This table collects calculated formation energy, density, maximum zone-centre phonon frequency without LO shift and density of states near the Fermi level for 15 crystals that contain niobium, obtained with PBEsol as implemented in the unnamed code.

<table>
<tr><th>crystal</th><th>structure</th><th>formation energy (eV/atom)</th><th>density (g/cm³)</th><th>max. phonon at Γ, no LO shift (cm⁻¹)</th><th>DOS within 0.2 eV of the Fermi level (states/eV per atom)</th></tr>
<tr><td>Zr2NbCN2</td><td>I4mm</td><td>-1.384</td><td>7.5</td><td>603</td><td>0.310</td></tr>
<tr><td>ZrNb2CN2</td><td>I4/mmm</td><td>-1.136</td><td>7.9</td><td>667</td><td>0.412</td></tr>
<tr><td>Nb2AsP</td><td>P-6m2</td><td>-0.923</td><td>7.4</td><td>368</td><td>0.224</td></tr>
<tr><td>Hf2Nb3N5</td><td>R-3m</td><td>-1.460</td><td>10.8</td><td>563</td><td>0.390</td></tr>
<tr><td>NbMo3N4</td><td>P4/mmm</td><td>-0.454</td><td>9.0</td><td>575</td><td>0.654</td></tr>
<tr><td>Ca2TiNbO6</td><td>P4/mmm</td><td>-3.020</td><td>4.4</td><td>721</td><td>0.188</td></tr>
<tr><td>Ta2NbCN2</td><td>P3m1</td><td>-1.001</td><td>12.6</td><td>681</td><td>0.398</td></tr>
<tr><td>TaNbAl2</td><td>Heusler</td><td>0.041</td><td>8.3</td><td>300</td><td>1.027</td></tr>
<tr><td>BaNb2PbO6</td><td>P4/mmm</td><td>-2.507</td><td>7.8</td><td>582</td><td>0.294</td></tr>
<tr><td>HfNbPb2O6</td><td>P4/mmm</td><td>-2.275</td><td>9.6</td><td>685</td><td>0.369</td></tr>
<tr><td>TaNbMo2</td><td>Cmm2</td><td>-0.071</td><td>11.8</td><td>245</td><td>0.655</td></tr>
<tr><td>NbGa2Ru</td><td>I-4m2</td><td>-0.237</td><td>9.3</td><td>243</td><td>0.520</td></tr>
<tr><td>NbAlWC</td><td>P-6m2</td><td>-0.328</td><td>9.6</td><td>672</td><td>0.386</td></tr>
<tr><td>Ti2NbCN2</td><td>I4mm</td><td>-1.406</td><td>6.4</td><td>670</td><td>0.312</td></tr>
<tr><td>ZrNbRuC</td><td>P-6m2</td><td>-0.435</td><td>8.6</td><td>597</td><td>0.616</td></tr>
</table>

At 1.027 states/eV per atom, the density of states near the Fermi level of TaNbAl2 is the highest in the table, while Ca2TiNbO6 has the lowest, 0.188 states/eV per atom. On the whole, the formation energy follows the density of states near the Fermi level, with a higher density of states near the Fermi level usually accompanied by a higher formation energy. For Hf2Nb3N5 and Nb2AsP, the tendency is reversed. Although Hf2Nb3N5 has the higher density of states near the Fermi level (0.390 states/eV per atom against 0.224 states/eV per atom), its formation energy of -1.460 eV/atom is lower than that of Nb2AsP, -0.923 eV/atom. Likewise, the pair of ZrNb2CN2 and NbAlWC does not follow the pattern, since ZrNb2CN2 has the higher density of states near the Fermi level (0.412 states/eV per atom against 0.386 states/eV per atom) while its formation energy (-1.136 eV/atom) is lower than that of NbAlWC (-0.328 eV/atom). A mean density of states near the Fermi level of 0.693 states/eV per atom holds for the 3 crystals that contain tantalum, against 0.390 states/eV per atom for all others.